The table below lists the Poisson's ratio, density of states near the Fermi level and lattice parameter a of 6 crystals with the half-Heusler structure that contain gold. All values were calculated with PBEsol in GPAW.

```json
[
  {"crystal": "CaAuSb", "Poisson's ratio": 0.29, "DOS within 0.2 eV of the Fermi level (states/eV per atom)": 0.1, "a (Å)": 6.7085},
  {"crystal": "LuAuSn", "Poisson's ratio": 0.29, "DOS within 0.2 eV of the Fermi level (states/eV per atom)": 0.1, "a (Å)": 6.5577},
  {"crystal": "CaAuAs", "Poisson's ratio": 0.37, "DOS within 0.2 eV of the Fermi level (states/eV per atom)": 0.1, "a (Å)": 6.4988},
  {"crystal": "MgAuSn", "Poisson's ratio": 0.33, "DOS within 0.2 eV of the Fermi level (states/eV per atom)": 0.3, "a (Å)": 6.4166},
  {"crystal": "InAgAu", "Poisson's ratio": 0.49, "DOS within 0.2 eV of the Fermi level (states/eV per atom)": 0.4, "a (Å)": 6.3719},
  {"crystal": "AlGaAu", "Poisson's ratio": 0.38, "DOS within 0.2 eV of the Fermi level (states/eV per atom)": 0.3, "a (Å)": 6.0317}
]
```

The Poisson's ratio and the lattice parameter a tend to move in opposite directions. The tendency does not hold for CaAuAs and MgAuSn: CaAuAs has the higher Poisson's ratio, 0.37 against 0.33, but a larger lattice parameter a, 6.4988 Å against 6.4166 Å.